## Computed Debye temperature, formation energy and bulk modulus for crystals that contain arsenic

For 14 crystals that contain arsenic, the table gives the Debye temperature, formation energy and bulk modulus. These are calculated values, obtained with MACE-MPA-0 in MACE 0.3.16.

```
crystal,structure,elastic Debye temperature (K),formation energy (eV/atom),bulk modulus (GPa)
Zn3AsP,Cmme,222,0.01,69.9
BiSb2As5Te6,Pm,167,-0.03,33.9
In8AsP7,R3,258,-0.09,54.9
GaInBiAs,Cm,168,-0.09,41.2
RbCd3HgAs3,Pmm2,127,-0.18,21.7
GaIn5As4P2,Pm,242,-0.25,56.9
Cu2SiGeAs2S2,R3m,300,-0.26,63.9
AlGaInAs3,Imm2,269,-0.34,62.1
AlIn2AsP2,I-4m2,302,-0.34,71.7
Al5SbAs4,Cm,334,-0.41,74.4
Al4In2As3N3,Cm,351,-0.47,94.2
Al5AsP3N,R3m,431,-0.58,96.9
BaBe2As2,I4/mmm,312,-0.62,70.7
Ca6Sb2AsN,Fm-3m,303,-1.02,50.3
```

In general, crystals with a higher formation energy have a lower Debye temperature, although the relation is only approximate. The trend does not hold for Zn3AsP and RbCd3HgAs3. With 0.01 eV/atom against -0.18 eV/atom, Zn3AsP has the higher formation energy, and still its Debye temperature, at 222 K, is higher than that of RbCd3HgAs3, at 127 K. Al4In2As3N3 and Ca6Sb2AsN also go against the tendency. The formation energy of Al4In2As3N3 is higher (-0.47 eV/atom against -1.02 eV/atom), but its Debye temperature (351 K) is higher than that of Ca6Sb2AsN (303 K). Not every crystal here is known to be makeable. Calculations like these cannot show that, and some of the crystals exist only on paper.